# Overview of the electron affinity and minimum direct gap of films with (010) faces that contain oxygen

Using VASP with RPBE, I obtained the electron affinity and minimum direct gap of 7 films with (010) faces that contain oxygen, listed in the table below. Prior to these calculations, the crystal structures were relaxed with PBEsol.

```
crystal,crystal structure,film,electron affinity (eV),minimum direct gap (eV)
PtGeO3(010),Cc,17.6 Å,5.2,0.47
Mg3ZnO4(010),C2/m,4.5 Å,3.4,0.72
HfO2(010),P2_1/c,7.8 Å,1.8,1.74
Nb2O5(010),Pmmn,12.9 Å,4.3,2.30
Ba2LaTaO6(010),C2/m,12.1 Å,2.4,2.32
TaAlO4(010),C2/c,10.0 Å,3.5,3.31
YTaO4(010),P2_1/c,9.9 Å,3.5,3.71
```

In this set, the electron affinity is largest for PtGeO3(010) and smallest for HfO2(010). I could not identify a clear trend linking the minimum direct gaps to the electron affinities in this set. Nb2O5(010) and Ba2LaTaO6(010) have nearly the same minimum direct gap (2.30 eV and 2.32 eV), but clearly different electron affinities (4.3 eV and 2.4 eV).